# Calculated electron affinity, band gap and ionisation energy for sheets that contain tin

The table lists the electron affinity, band gap and ionisation energy of 14 sheets that contain tin, calculated with HSE06@PBE in GPAW. Crystal structures come from a prior relaxation with PBE+D3(BJ).

| crystal | form | electron affinity (eV) | band gap (eV) | ionisation energy (eV) |
|---|---|---|---|---|
| SnO | 3 layers | 3.1 | 2.47 | 5.593 |
| HgSnSe2 | 4 layers | 4.7 | 1.05 | 5.778 |
| GeSn2Se6 | 3 layers | 5.3 | 0.90 | 6.217 |
| SnPbI4 | 2 layers | 3.5 | 2.76 | 6.306 |
| BaSnF4 | 2 layers | 1.9 | 4.37 | 6.308 |
| SnSe2 | single layer | 5.0 | 1.37 | 6.403 |
| HfSn3Se8 | 2 layers | 5.6 | 0.81 | 6.417 |
| GeSnS4 | single layer | 5.3 | 1.74 | 7.064 |
| ZrHfSn2S8 | single layer | 4.9 | 2.22 | 7.144 |
| SiSn3S8 | single layer | 5.1 | 2.02 | 7.152 |
| ZrSn2S6 | single layer | 5.3 | 1.89 | 7.197 |
| ZrSn3S8 | single layer | 5.5 | 1.76 | 7.216 |
| SnS2 | single layer | 4.9 | 2.38 | 7.317 |
| ZnSnBr6 | single layer | 4.9 | 3.10 | 7.952 |

Where the electron affinity is larger, the band gap is mostly smaller. One exception: SiSn3S8 has a larger electron affinity than HgSnSe2 (5.1 eV against 4.7 eV), while its band gap is larger (2.02 eV against 1.05 eV). The largest electron affinity belongs to HfSn3Se8, the smallest to BaSnF4.